A computational survey of volume per atom, formation energy and elastic constant C13 in crystals of space group P-4m2

The table lists the volume per atom, formation energy and elastic constant C13 of 10 crystals of space group P-4m2, calculated at the MACE-MPA-0 level with MACE.

```
crystal	volume per atom (Å³)	formation energy (eV/atom)	C13 (GPa)
HfNbO4	11.1	-3.06	90
Co4Ni3Cu	11.1	0.04	161
Fe2Ni3Au3	14.0	0.11	136
Mn2Ni3Ag3	14.4	0.17	103
TlCuO2	14.7	-0.63	81
Sc2Al3Pd3	16.6	-0.72	90
TlCuS2	22.9	-0.22	42
TlCuSe2	26.6	-0.24	37
AlIn2AuSb4	32.9	-0.07	39
Cs2K3NaTeO2	36.1	-1.06	12
```

The highest elastic constant C13 in the table, 161 GPa, belongs to Co4Ni3Cu, and the lowest, 12 GPa, to Cs2K3NaTeO2. A larger volume per atom is, for the most part, accompanied by a lower elastic constant C13. This tendency is not without exceptions. Although Fe2Ni3Au3 has the larger volume per atom (14.0 Å³ against 11.1 Å³ for HfNbO4), its elastic constant C13 of 136 GPa is higher than that of HfNbO4, 90 GPa. Substitution down a single group, as in TlCuO2 81 GPa, TlCuS2 42 GPa, TlCuSe2 37 GPa, lowers the elastic constant C13 at each step.